Results for point defects in crystals that contain oxygen: maximum atomic spin moment, substitution energy and gap between filled and empty levels

The following values are calculated, not measured: maximum atomic spin moment, substitution energy and gap between filled and empty levels for 6 point defects in crystals that contain oxygen, obtained with PBEsol in GPAW 26.7.0.

| crystal | crystal structure | defect | max. spin moment of an atom (μB) | substitution energy (eV) | gap between filled and empty levels (eV) |
|---|---|---|---|---|---|
| TiGeO3 | – | Bi-doped, sheet, cell of 30 atoms | 0.11 | 1.305 | 0.071 |
| BaSnO3 | cubic perovskite | Tl-doped, cell of 40 atoms | 0.23 | 6.382 | 0.000 |
| Mg3CdO4 | Amm2 | Ag-doped, cell of 32 atoms | 0.36 | 2.831 | 0.106 |
| Sc2ZnSnO6 | R3 | Bi-doped, cell of 40 atoms | 0.16 | 2.702 | 0.187 |
| NaScO2 | R-3m | Pb-doped, +4.5% biaxial strain in the (0001) plane, cell of 28 atoms | 0.10 | 3.965 | 0.000 |
| NiO | R-3m | Au-doped, cell of 28 atoms | 1.32 | 3.119 | 0.000 |

The gap between filled and empty levels and the substitution energy broadly move in opposite directions. Crystals with a larger gap between filled and empty levels mostly have a lower substitution energy. One departure from the trend: Ag-doped Mg3CdO4 has a larger gap between filled and empty levels than Bi-doped TiGeO3 (0.106 eV versus 0.071 eV), while its substitution energy is higher (2.831 eV versus 1.305 eV). All defects considered are neutral. Their energies are given for atoms exchanged with the pure elements.